For 14 films that contain phosphorus, the table reports the minimum direct gap and ionisation energy. All entries come from PBEsol calculations that we run in Quantum ESPRESSO.

| crystal | crystal structure | film | minimum direct gap (eV) | ionisation energy (eV) |
|---|---|---|---|---|
| Al3Ga2As2P3(010) | Cm | 3.9 Å | 2.02 | 5.70 |
| AlIn4AsP4(11-20) | R3m | 4.1 Å | 1.96 | 5.46 |
| AlGa2SbP2(11-20) | P3m1 | 4.0 Å | 1.70 | 5.41 |
| Ga3SbP2(11-20) | P3m1 | 4.0 Å | 1.69 | 5.31 |
| GaP(110) | zinc blende | 11.5 Å | 1.64 | 5.31 |
| AlGa2In2P5(010) | Cm | 7.9 Å | 1.51 | 5.41 |
| AlGa2As2P(11-20) | P3m1 | 7.9 Å | 1.41 | 5.22 |
| Al2GaAs2P(11-20) | P3m1 | 7.9 Å | 1.35 | 5.36 |
| AlInSbP(11-20) | P3m1 | 8.5 Å | 1.31 | 5.16 |
| Al7As5P2(110) | – | 14 Å, P at the surface | 1.27 | 5.40 |
| Ga3As2P(10-10) | – | 10 Å, P at the surface | 1.11 | 5.23 |
| Al2GaInSb2P2(010) | Cm | 8.3 Å | 1.02 | 4.75 |
| GaIn2AsP2(010) | Imm2 | 12.3 Å | 0.88 | 4.97 |
| In3SbPN(11-20) | P3m1 | 8.1 Å | 0.31 | 4.63 |

The highest ionisation energy belongs to Al3Ga2As2P3(010) (5.70 eV) and the lowest ionisation energy to In3SbPN(11-20) (4.63 eV). The ionisation energy and the minimum direct gap follow a common trend: where the ionisation energy is higher, the minimum direct gap is usually larger too.

Al7As5P2(110) and AlGa2As2P(11-20) illustrate a departure: the ionisation energy is 5.40 eV for Al7As5P2(110) and 5.22 eV for AlGa2As2P(11-20), but the minimum direct gap of Al7As5P2(110) (1.27 eV) is smaller than that of AlGa2As2P(11-20) (1.41 eV). We split the table into the 6 crystals that contain indium and the others. Their mean ionisation energy is 5.06 eV and 5.37 eV, respectively.